Values of shear modulus and density of states near the Fermi level for 11 elemental crystals are given below. They were calculated with Quantum ESPRESSO 7.5 at the PBEsol level.

```
crystal  structure  shear modulus (GPa)  DOS within 0.2 eV of the Fermi level (states/eV per atom)
Be             hcp               159.79                                                        0.1
Ag             fcc                35.40                                                        0.3
Si        I4_1/amd                51.19                                                        0.4
Ge        P6_3/mmc                46.11                                                        0.5
Li            R-3m                 5.51                                                        0.5
Bi           Pm-3m                17.56                                                        0.6
Rb             hcp                 0.70                                                        0.9
Co           Fd-3m                92.21                                                        1.2
La        P6_3/mmc                18.74                                                        1.5
Ba             hcp                 3.17                                                        1.5
Fe             fcc               193.75                                                        1.6
```

No clear link between the density of states near the Fermi level and the shear modulus is seen here.